Effective hole mass, minimum optical phonon frequency and density across crystals that contain zirconium, computed values

For 12 crystals that contain zirconium we computed the effective hole mass, minimum optical phonon frequency and density with PBEsol in the unnamed code, and the results are collected in the table. The mean atomic mass is not a calculated property here. It is taken straight from the composition given by the formula.

```
crystal,hole mass (mₑ),min. optical phonon at Γ (cm⁻¹),density (g/cm³),mean atomic mass (u)
ZrHfTi2O8 (Cmm2),2.48,42,6.0,41.12
ZrO2 (rutile),1.94,112,5.4,41.07
ZrGeO4 (Cmmm),1.66,124,5.7,37.98
KLaZr2O6 (Amm2),1.39,-28,5.4,45.64
BaCaZr2O6 (I-42m),1.28,-118,5.5,45.59
ZrSn2N4 (R3m),1.23,85,6.8,54.95
ZrSnO3 (R3m),0.89,138,5.9,51.59
Zr2TiGe3O9 (Amm2),0.76,-217,4.9,39.48
ZrGePb2O6 (Amm2),0.52,47,8.3,67.42
Zr3SnPb2O9 (P-3m1),0.48,-150,7.4,63.38
ZrSO (P4/nmm),0.46,169,5.7,46.43
ZrTi2Pb3O9 (P4/mmm),0.42,-204,8.2,63.50
```

Crystals with a larger effective hole mass tend to have a lower mean atomic mass, though this is not a strict rule. Compare KLaZr2O6 with Zr2TiGe3O9. Although KLaZr2O6 has a larger effective hole mass (1.39 mₑ versus 0.76 mₑ), its mean atomic mass is higher (45.64 u versus 39.48 u). The largest effective hole mass belongs to ZrHfTi2O8 (2.48 mₑ), the smallest effective hole mass to ZrTi2Pb3O9 (0.42 mₑ). Negative values in the phonon frequency column are imaginary frequencies. Their presence shows that the structure, in the form given here, is not stable.